Below are the density, formation energy and volume per atom of 11 crystals that contain oxygen. None of these numbers are measured. They come from SevenNet-0+D3(BJ) calculations done in SevenNet 0.13.0. The mean atomic mass in the table is not a calculated result. It follows directly from the formula.

```json
[
  {"crystal": "MgZnSi2O6", "structure": "R3", "density (g/cm³)": 4.479, "mean atomic mass (u)": 24.2, "formation energy (eV/atom)": -2.5517, "volume per atom (Å³)": 9.0},
  {"crystal": "TiO2", "structure": "P6_3/mmc", "density (g/cm³)": 1.800, "mean atomic mass (u)": 26.6, "formation energy (eV/atom)": -2.9251, "volume per atom (Å³)": 24.6},
  {"crystal": "Ca12Si3GeO4", "structure": "Pmm2", "density (g/cm³)": 2.861, "mean atomic mass (u)": 35.1, "formation energy (eV/atom)": -1.6208, "volume per atom (Å³)": 20.4},
  {"crystal": "Zn2GeO4", "structure": "spinel", "density (g/cm³)": 5.993, "mean atomic mass (u)": 38.2, "formation energy (eV/atom)": -1.5909, "volume per atom (Å³)": 10.6},
  {"crystal": "RbCdCO3F", "structure": "P-6m2", "density (g/cm³)": 4.428, "mean atomic mass (u)": 39.6, "formation energy (eV/atom)": -1.8014, "volume per atom (Å³)": 14.8},
  {"crystal": "HfSiGe2O8", "structure": "Immm", "density (g/cm³)": 6.685, "mean atomic mass (u)": 40.0, "formation energy (eV/atom)": -2.3826, "volume per atom (Å³)": 9.9},
  {"crystal": "Na2TaNbO6", "structure": "Pmm2", "density (g/cm³)": 5.467, "mean atomic mass (u)": 41.6, "formation energy (eV/atom)": -2.5848, "volume per atom (Å³)": 12.6},
  {"crystal": "SiSn3O8", "structure": "P2", "density (g/cm³)": 6.450, "mean atomic mass (u)": 42.7, "formation energy (eV/atom)": -1.9573, "volume per atom (Å³)": 11.0},
  {"crystal": "HfSiO4", "structure": "F222", "density (g/cm³)": 4.023, "mean atomic mass (u)": 45.1, "formation energy (eV/atom)": -3.0568, "volume per atom (Å³)": 18.6},
  {"crystal": "SrTi2PbO6", "structure": "P4/mmm", "density (g/cm³)": 6.657, "mean atomic mass (u)": 48.7, "formation energy (eV/atom)": -2.8367, "volume per atom (Å³)": 12.1},
  {"crystal": "LaYI2O2", "structure": "Imma", "density (g/cm³)": 5.969, "mean atomic mass (u)": 85.6, "formation energy (eV/atom)": -2.9962, "volume per atom (Å³)": 23.8}
]
```

Crystals with a larger volume per atom tend to have a lower density, though this is a tendency rather than a strict rule. An example that does not fit is SrTi2PbO6 against MgZnSi2O6: 12.1 Å³ against 9.0 Å³ in volume per atom, but 6.657 g/cm³ against 4.479 g/cm³ in density, so the density of SrTi2PbO6 is higher. SrTi2PbO6 has the larger volume per atom, yet it is the denser of the two. The reason is that its atoms are heavier on average: 48.7 u against 24.2 u for MgZnSi2O6. Density is mean atomic mass over volume per atom, so the heavier atoms more than make up for the extra room. Likewise, LaYI2O2 has a larger volume per atom than RbCdCO3F (23.8 Å³ and 14.8 Å³), while the density of LaYI2O2, 5.969 g/cm³, is higher than the 4.428 g/cm³ found for RbCdCO3F. Why is LaYI2O2 denser than RbCdCO3F when its atoms have more room? Because its atoms are heavier on average, 85.6 u against 39.6 u. Density is mean atomic mass divided by volume per atom, and here the larger mass outweighs the larger volume. TiO2 has the largest volume per atom, at 24.6 Å³, while MgZnSi2O6 has the smallest, at 9.0 Å³.